# Mean nearest-neighbour distance, band gap and formation energy of crystals of space group R3m that contain oxygen

Calculations with PBE in the unnamed plane-wave code gave mean nearest-neighbour distance, band gap and formation energy for 8 crystals of space group R3m that contain oxygen. The results are listed below. The mean atomic mass is not a calculated result. It follows from the formula.

| crystal | mean nearest-neighbour distance (Å) | mean atomic mass (u) | band gap (eV) | formation energy (eV/atom) |
|---|---|---|---|---|
| In2CO | 2.2059 | 64 | 0.0 | -0.0593 |
| RbTaO3 | 2.1126 | 63 | 2.6 | -2.5618 |
| BaTi2PbO6 | 2.0217 | 54 | 2.7 | -2.6963 |
| SrNb3O6 | 2.1266 | 46 | 0.0 | -2.1792 |
| Ga2CO | 1.9858 | 42 | 0.0 | -0.4530 |
| GaCuO2 | 1.9229 | 41 | 0.0 | -1.0348 |
| AlInO3 | 1.9567 | 38 | 2.1 | -2.2248 |
| GaFeAs2O6 | 1.8512 | 37 | 0.6 | -1.2738 |

Crystals with a larger band gap mostly have a lower formation energy. GaFeAs2O6 does not follow this. Its band gap is larger than that of SrNb3O6, 0.6 eV against 0.0 eV. Yet its formation energy is higher: -1.2738 eV/atom against -2.1792 eV/atom. Of the crystals in the table, 3 contain gallium. Mean band gap of this group: 0.2 eV. Mean band gap of the others: 1.5 eV.